Here are 10 crystals of space group P-6m2 with their mean nearest-neighbour distance and maximum zone-centre phonon frequency without LO shift, calculated with rev-vdW-DF2 using VASP. As for the mean atomic mass, that is taken from the formula rather than calculated.

```
crystal  mean nearest-neighbour distance (Å)  mean atomic mass (u)  max. phonon at Γ, no LO shift (cm⁻¹)
TaWTe4                                2.7713                145.86                                   228
NbWTe4                                2.7703                131.19                                   255
WTeSe                                 2.6441                130.14                                   287
MoTeSe                                2.6385                100.84                                   330
ZnSnSeS                               2.5050                 73.78                                   358
MoSnS4                                2.5118                 57.15                                   419
TaCrS4                                2.3897                 60.20                                   462
WSO                                   2.2412                 77.30                                   676
TiSiC2                                1.9167                 24.99                                   783
B2PN                                  1.6857                 16.65                                  1317
```

In terms of mean nearest-neighbour distance, the range runs from 1.6857 Å for B2PN up to 2.7713 Å for TaWTe4. There is a tendency for a larger mean nearest-neighbour distance to come with a lower maximum zone-centre phonon frequency without LO shift. Compare MoSnS4 with ZnSnSeS. The mean nearest-neighbour distance of MoSnS4 is larger (2.5118 Å against 2.5050 Å), and still its maximum zone-centre phonon frequency without LO shift of 419 cm⁻¹ is higher than that of ZnSnSeS, which is 358 cm⁻¹.